### Exercise: change in volume per atom, maximum gap near the Fermi level and distance to the site's neighbours for niobium-doped crystals

This exercise uses 10 niobium-doped crystals. Their change in volume per atom, maximum gap near the Fermi level and distance to the site's neighbours come from calculations with PBEsol in VASP.

| crystal | crystal structure | defect | change in volume (%) | max. gap near the Fermi level (eV) | mean distance to neighbours (Å) |
|---|---|---|---|---|---|
| BaSrTi2O6 | Amm2 | Nb-doped, cell of 40 atoms | 0.658 | 1.9 | 1.98 |
| YVO4 | I4_1/amd | Nb-doped, cell of 36 atoms | 1.572 | 3.0 | 1.83 |
| Si2N2O | Cmc2_1 | Nb-doped, cell of 40 atoms | 2.464 | 2.8 | 1.95 |
| K2WO4 | C2/m | Nb-doped, cell of 28 atoms | 0.911 | 4.3 | 1.85 |
| Zr3TiO8 | I-42m | Nb-doped, cell of 48 atoms | -0.588 | 2.8 | 2.15 |
| WSnO5 | Pmc2_1 | Nb-doped, cell of 28 atoms | -0.250 | 0.5 | 1.99 |
| TaAlO4 | I4_1md | Nb-doped, cell of 36 atoms | -0.073 | 2.4 | 1.98 |
| Zr3HfO8 | P-4m2 | Nb-doped, cell of 48 atoms | -0.350 | 3.4 | 2.00 |
| YTaO4 | C2/c | Nb-doped, cell of 24 atoms | -0.059 | 3.7 | 1.90 |
| BaTiO3 | Pmm2 | Nb-doped, −3% biaxial strain in the (100) plane, cell of 40 atoms | 0.473 | 1.8 | 1.98 |

Nb-doped Zr3TiO8 has the largest distance to the site's neighbours in the table, 2.15 Å. The smallest distance to the site's neighbours belongs to Nb-doped YVO4, with 1.83 Å. Crystals with a larger change in volume per atom mostly have a smaller distance to the site's neighbours. Not every pair follows the trend. Take Nb-doped BaSrTi2O6 and Nb-doped YTaO4, with a change in volume per atom of 0.658 % and -0.059 %. The distance to the site's neighbours values are 1.98 Å and 1.90 Å. So the distance to the site's neighbours of Nb-doped BaSrTi2O6 is larger, against the trend.